## Density and band gap across crystals of three elements

These are calculated values, not measured ones: density and band gap for 11 crystals of three elements, computed with PBEsol using the unnamed code.

```
crystal	structure	density (g/cm³)	band gap (eV)
BiFeO3	P4mm	7.92	0.41
Nb2AlC	P6_3/mmc	6.51	0.00
SrCoO3	cubic perovskite	6.03	0.00
KTlSe2	I4/mcm	5.88	1.06
Zn7BeO8	Cm	5.58	1.08
Sr2AlPd2	I4/mmm	5.36	0.00
GaMo4S8	F-43m	5.22	0.00
KNbO3	P4mm	4.66	1.57
GaAl3As4	P-43m	4.10	1.06
Rb2SnCl6	Fm-3m	3.24	2.44
H4NF	P6_3mc	1.03	6.19
```

There is a tendency for the band gap to be smaller where the density is higher. KTlSe2 has a higher density than GaMo4S8 (5.88 g/cm³ vs. 5.22 g/cm³), yet the band gap of KTlSe2 is larger: 1.06 eV vs. 0.00 eV. With PBEsol, calculated band gaps usually come out below the measured ones.